## Calculated maximum gap near the Fermi level and substitution energy of point defects in crystals that contain aluminium

Listed here are 12 point defects in crystals that contain aluminium together with their maximum gap near the Fermi level and substitution energy. The calculations used r2SCAN+D3(BJ)-ATM as implemented in the unnamed plane-wave code.

```
crystal      crystal structure                                                               defect  max. gap near the Fermi level (eV)  substitution energy (eV)
Ga3AlAs4                 P-4m2    Ge-doped, +1% biaxial strain in the (001) plane, cell of 32 atoms                                 0.8                      1.58
AlCu2BS4                   I-4                                           Sn-doped, cell of 32 atoms                                 0.8                      3.44
Al4SbAsP2                  R3m                                           Te-doped, cell of 32 atoms                                 0.9                      0.23
YAl3In2N6                 P3m1                                            C-doped, cell of 48 atoms                                 1.3                      4.30
Al5In2As4P3                R3m                                           Te-doped, cell of 42 atoms                                 1.4                      1.57
MgAlInSe4                  I-4                                           Ge-doped, cell of 56 atoms                                 1.6                      2.84
AlAs               zinc blende                                           Bi-doped, cell of 54 atoms                                 1.6                      1.79
AlAgS2                    P3m1                                           Cd-doped, cell of 36 atoms                                 1.8                      2.78
MgAl2O4                   Cmcm                                           As-doped, cell of 70 atoms                                 2.8                     11.25
Al4Bi2O9                  Pbam                                           Sb-doped, cell of 30 atoms                                 3.2                     −0.19
AlN                   wurtzite  O-doped, +2.4% biaxial strain in the (0001) plane, cell of 48 atoms                                 4.1                      0.55
CaAl2O4                 P2_1/m                                           Sc-doped, cell of 28 atoms                                 4.7                      1.68
```

For the 3 entries that contain oxygen, the mean maximum gap near the Fermi level comes to 3.6 eV, while the rest come to 1.6 eV. The maximum gap near the Fermi level and the substitution energy of these crystals vary independently, as far as the table shows.

All defects are neutral. Their energies refer to atoms exchanged with the pure elements.